**A look at the bulk modulus, mean nearest-neighbour distance and density of crystals of space group P-6**

Using UPET 0.3.1 and PET-OMat-S, I worked out the bulk modulus, mean nearest-neighbour distance and density of 9 crystals of space group P-6. The results are gathered in the table.

| crystal | bulk modulus (GPa) | mean nearest-neighbour distance (Å) | density (g/cm³) |
|---|---|---|---|
| Ca2AlCd2As | 45 | 2.92 | 4.631 |
| Pd3W3SiGe2 | 192 | 2.49 | 12.674 |
| Al2Ru3W3Si | 215 | 2.48 | 11.753 |
| Ru4SiGe | 220 | 2.42 | 9.887 |
| Ta2VP3 | 142 | 2.42 | 8.203 |
| ZrTa2Nb2WN6 | 280 | 2.09 | 10.661 |
| Ta2CrN3 | 275 | 2.05 | 11.805 |
| TaAlN2 | 233 | 2.03 | 9.101 |
| TaNb2Cr3C6 | 260 | 1.98 | 7.548 |

The bulk moduli range from 45 GPa for Ca2AlCd2As up to 280 GPa for ZrTa2Nb2WN6. I see a general tendency for the mean nearest-neighbour distance to be smaller when the bulk modulus is higher. It is a tendency, not a law. ZrTa2Nb2WN6 and TaAlN2 break the pattern. With 280 GPa, ZrTa2Nb2WN6 has the higher bulk modulus (against 233 GPa for TaAlN2), while its mean nearest-neighbour distance of 2.09 Å is larger than the 2.03 Å of TaAlN2. Splitting the table in two, I get a mean bulk modulus of 263 GPa for the 3 crystals that contain nitrogen and of 179 GPa for the rest.